We calculated the maximum atomic spin moments of 15 crystals of three elements with rSCAN in GPAW and list the results below. Structural relaxation preceded these calculations and used PBEsol. The mean atomic mass is independent of the calculations, being determined by the formula.

| crystal | structure | mean atomic mass (u) | max. spin moment of an atom (μB) |
|---|---|---|---|
| V6NiSi | Pm-3 | 49.1 | 0.36 |
| CeRu2Si2 | I4/mmm | 79.7 | 0.37 |
| Cs2CuF6 | Fm-3m | 49.3 | 0.60 |
| VNiSi | half-Heusler | 45.9 | 0.91 |
| Hf3VO8 | Pmmm | 59.5 | 1.06 |
| Co3InN | Pm-3m | 61.1 | 1.10 |
| LiIrF6 | R-3 | 39.1 | 1.31 |
| MnAlSi | P4/nmm | 36.7 | 1.91 |
| MnAlGe | P4/nmm | 51.5 | 2.28 |
| Nb2CrN3 | P-6m2 | 46.6 | 2.62 |
| LiCrS2 | C2/m | 30.8 | 2.68 |
| Sr2MnO4 | I4/mmm | 42.0 | 2.68 |
| Fe4PbAs | P4mm | 84.3 | 2.74 |
| Fe2CoPt | Pmmm | 91.4 | 3.01 |
| K2MnF4 | I4/mmm | 29.9 | 4.51 |

No consistent trend links the maximum atomic spin moment to the mean atomic mass here.